Computed minimum direct gap and density of selected crystals that contain boron

The minimum direct gap and density in this table were calculated for 6 crystals that contain boron with PBEsol. The calculations were run in CP2K 2026.2.

| crystal | minimum direct gap (eV) | density (g/cm³) |
|---|---|---|
| Ga2B3As2N3 (Cm) | 0.91 | 5.44 |
| AlBPN (P3m1) | 1.24 | 2.98 |
| B2TeS2 (I4_1md) | 1.85 | 4.25 |
| ScBO3 (R-3c) | 4.26 | 3.44 |
| LuBO3 (R-3c) | 5.39 | 6.91 |
| PbBPF10 (P-62m) | 5.92 | 3.97 |

LuBO3 shows the highest density in the table (6.91 g/cm³), while the lowest belongs to AlBPN (2.98 g/cm³). For the crystals listed, the minimum direct gap and the density appear to be unrelated in any clear way.